## A computational survey of surface energy and density of states near the Fermi level in films that contain copper

We report the surface energy and density of states near the Fermi level of 14 films that contain copper, calculated at the r2SCAN level with the unnamed plane-wave code.

| crystal | crystal structure | film | surface energy (J/m²) | DOS within 0.2 eV of the Fermi level (states/eV per atom) |
|---|---|---|---|---|
| NiCu(10-10) | R-3m | 5.7 Å | 2.3 | 1.25 |
| Cu4Pt(001) | Immm | 13.0 Å | 2.0 | 0.38 |
| TiAlCu2(110) | Heusler | 8.4 Å | 1.9 | 0.59 |
| AlNiCu2(110) | F-43m | 10.1 Å | 1.8 | 0.46 |
| Al2CuIr(110) | Cmme | 8.7 Å | 1.8 | 0.36 |
| AlCu(100) | C2/m | 13.9 Å | 1.5 | 0.24 |
| ZnGaCuIr(100) | I-4m2 | 3.8 Å | 1.4 | 0.36 |
| Th2Cu(101) | I4/mcm | 4.4 Å | 1.3 | 1.05 |
| CuAu3(311) | Cu3Au type | 7.2 Å | 1.2 | 0.27 |
| CuAu(11-20) | WC type | 8.6 Å | 1.1 | 0.32 |
| LaInCu2(110) | Heusler | 4.8 Å | 1.0 | 0.56 |
| MgCu4P2(001) | P4_2/mnm | 7.4 Å | 0.9 | 0.36 |
| ScCu2N2Cl(11-20) | P-6m2 | 9.5 Å | 0.6 | 0.75 |
| Cu3SbTe4(100) | I-42m | 15.1 Å | 0.5 | 0.49 |

The surface energy is highest for NiCu(10-10), at 2.3 J/m², and lowest for Cu3SbTe4(100), at 0.5 J/m². The data provide no clear evidence of a correlation between the surface energy and the density of states near the Fermi level. The 4 crystals that contain aluminium have a mean surface energy of 1.8 J/m², compared with 1.2 J/m² for the remainder.